The table lists the maximum gap near the Fermi level and distance to the site's neighbours of 12 point defects in crystals that contain aluminium, calculated with PBEsol in Quantum ESPRESSO 7.5.

```
crystal    crystal structure                      defect  max. gap near the Fermi level (eV)  mean distance to neighbours (Å)
AlGa5N6                 P3m1                    6.67% Si                               1.824                            1.782
Sc5AlN6                 P2/m  Cd-doped, cell of 24 atoms                               0.534                            2.358
Al2GaAs2P               P3m1  Ge-doped, cell of 24 atoms                               0.895                            2.451
Al2GaN3                 P3m1   S-doped, cell of 24 atoms                               1.768                            2.253
GaAlP2                 P-4m2  Hg-doped, cell of 32 atoms                               1.397                            2.497
AlN                rock salt   C-doped, cell of 32 atoms                               3.992                            2.030
InAlN2                  P3m1                     6.25% S                               0.512                            2.440
AlGa2P3                 Imm2                     16.7% S                               1.450                            2.428
AlH3                    Pnnm                    8.33% Ge                               1.745                            1.761
MgAl2C2                P-3m1                     8.33% P                               1.565                            2.362
Al2BAsP2               I-4m2  Ge-doped, cell of 30 atoms                               0.472                            2.491
AlGaO3                    Cm  Ge-doped, cell of 30 atoms                               2.486                            2.045
```

The largest distance to the site's neighbours belongs to Hg-doped GaAlP2, at 2.497 Å. The smallest distance to the site's neighbours belongs to AlH3 with 8.33% Ge, at 1.761 Å. The maximum gap near the Fermi level mostly runs against the distance to the site's neighbours: crystals with a larger distance to the site's neighbours generally show a smaller maximum gap near the Fermi level. An exception can be seen in Hg-doped GaAlP2 and InAlN2 with 6.25% S. With a distance to the site's neighbours of 2.497 Å against 2.440 Å, Hg-doped GaAlP2 has the larger distance to the site's neighbours, and still its maximum gap near the Fermi level is larger: 1.397 eV against 0.512 eV for InAlN2 with 6.25% S. The distance to the site's neighbours of C-doped AlN (2.030 Å) is close to that of Ge-doped AlGaO3 (2.045 Å). Their maximum gap near the Fermi level, however, differs clearly, at 3.992 eV against 2.486 eV. The 4 crystals that contain phosphorus have a mean distance to the site's neighbours of 2.467 Å. For the others, the mean is 2.129 Å.